## Calculated substitution energy and density of states near the Fermi level for iron-doped crystals

The table lists substitution energy and density of states near the Fermi level for 14 iron-doped crystals. All values are calculated with r2SCAN in the unnamed code.

```
crystal   crystal structure                      defect  substitution energy (eV)  DOS within 0.4 eV of the Fermi level (states/eV per atom)
NbAlRu2             Heusler  Fe-doped, cell of 32 atoms                       1.2                                                      0.073
WSi2                 I4/mmm  Fe-doped, cell of 27 atoms                       1.4                                                      0.114
Ru2B3              P6_3/mmc  Fe-doped, cell of 40 atoms                       1.0                                                      0.213
ThReB4                 Cmmm  Fe-doped, cell of 24 atoms                       0.4                                                      0.238
Sb                     R-3m  Fe-doped, cell of 32 atoms                       2.5                                                      0.288
Co3NiSi8             I4/mmm  Fe-doped, cell of 48 atoms                       1.2                                                      0.294
Au5Sn                   R32  Fe-doped, cell of 24 atoms                       0.7                                                      0.326
AlCo2Si2              P-3m1  Fe-doped, cell of 45 atoms                       0.9                                                      0.366
CoCuSn4              P4/mmm  Fe-doped, cell of 24 atoms                       0.7                                                      0.460
MgRh6As4              P-6m2  Fe-doped, cell of 33 atoms                       1.4                                                      0.472
TiNiSi2                Pmmm  Fe-doped, cell of 32 atoms                       0.9                                                      0.517
Ta2Si                I4/mcm  Fe-doped, cell of 24 atoms                       1.2                                                      0.541
CoSn2                I4/mcm  Fe-doped, cell of 24 atoms                       0.7                                                      0.553
Ti3Ir                 Pm-3n  Fe-doped, cell of 32 atoms                       3.0                                                      1.251
```

Density of states near the Fermi level is highest for Fe-doped Ti3Ir (1.251 states/eV per atom) and lowest for Fe-doped NbAlRu2 (0.073 states/eV per atom). Density of states near the Fermi level shows no clear dependence on substitution energy among these crystals.

Neutral defects only, with energies taken relative to the pure elements as the source and sink of atoms.